Here are 12 films that contain silver, each with its mean nearest-neighbour distance and work function. The numbers come from calculations with LDA, run in CP2K 2026.2.

| crystal | crystal structure | film | mean nearest-neighbour distance (Å) | work function (eV) |
|---|---|---|---|---|
| Ag3CO3(010) | – | 9 Å, C at the surface | 1.782 | 4.712 |
| Ag3NO3(010) | – | 9 Å, N at the surface | 2.001 | 5.867 |
| Ag3O4(010) | – | 9 Å, O at the surface | 2.002 | 6.505 |
| Zn3Ag2(10-10) | – | 12 Å, Ag at the surface | 2.607 | 5.162 |
| TiAg(110) | P4/nmm | 4.1 Å | 2.704 | 4.197 |
| Al3Ag2(001) | – | 10 Å, Ag at the surface | 2.719 | 4.649 |
| MgZnAg6(100) | – | 8 Å, Zn at the surface | 2.746 | 4.668 |
| In2AgHg(11-20) | – | 7 Å, Ag at the surface | 2.770 | 4.402 |
| CaMgAg6(100) | – | 8 Å, Ca at the surface | 2.821 | 3.698 |
| MgAg3(100) | – | 8 Å, Mg at the surface | 2.821 | 4.373 |
| Ag2Sn(111) | – | 8 Å, Ag at the surface | 2.831 | 4.581 |
| MgCdAg6(100) | – | 8 Å, Cd at the surface | 2.833 | 4.643 |

At the top of the mean nearest-neighbour distance scale sits MgCdAg6(100), with 2.833 Å. At the bottom sits Ag3CO3(010), with 1.782 Å. Look down the table, and a pattern appears. A larger mean nearest-neighbour distance generally goes with a smaller work function. The tendency does not hold for MgCdAg6(100) and TiAg(110). Of the two, MgCdAg6(100) has the larger mean nearest-neighbour distance, at 2.833 Å compared with 2.704 Å. But its work function of 4.643 eV is larger than the 4.197 eV of TiAg(110).